### Band gaps for crystals that contain germanium

Using r2SCAN0 as implemented in VASP, the band gaps were calculated for 13 crystals that contain germanium. The results are shown below. Before these calculations, the structures were relaxed with a different method, PBEsol. Keep in mind that the mean atomic mass needs no calculation of this kind, since the formula alone fixes it.

```
crystal	mean atomic mass (u)	band gap (eV)
Si3GeO8 (Immm)	23.7	7.261
TiSi2GeN4O2 (P1)	26.5	5.259
SiGeO4 (Cmmm)	27.5	6.418
Si3Ge3N8 (Pm)	29.6	5.981
Si9Ge (Imm2)	32.5	1.792
TiGeO3 (cubic perovskite)	33.7	4.128
Ge3N4 (Fd-3m)	39.1	4.442
ZnCdGeO4 (Imma)	44.9	3.592
BaGeO3 (P2_12_12_1)	51.6	6.572
HfZnGeSnO6 (R3)	53.1	4.087
BaAlGeH (P3m1)	59.5	2.008
Sc2GeTe2Se2 (P1)	82.2	1.214
Ti2Pt2SiGe (P-4m2)	97.8	2.561
```

Here the band gap and the mean atomic mass tend to move in opposite directions. Check BaGeO3 and Si9Ge for yourself. BaGeO3 has the larger band gap (6.572 eV, against 1.792 eV for Si9Ge), yet its mean atomic mass (51.6 u) is higher than that of Si9Ge (32.5 u). If we separate the 7 crystals that contain oxygen from the rest, the mean band gap is 5.331 eV for the first group and 3.000 eV for the second.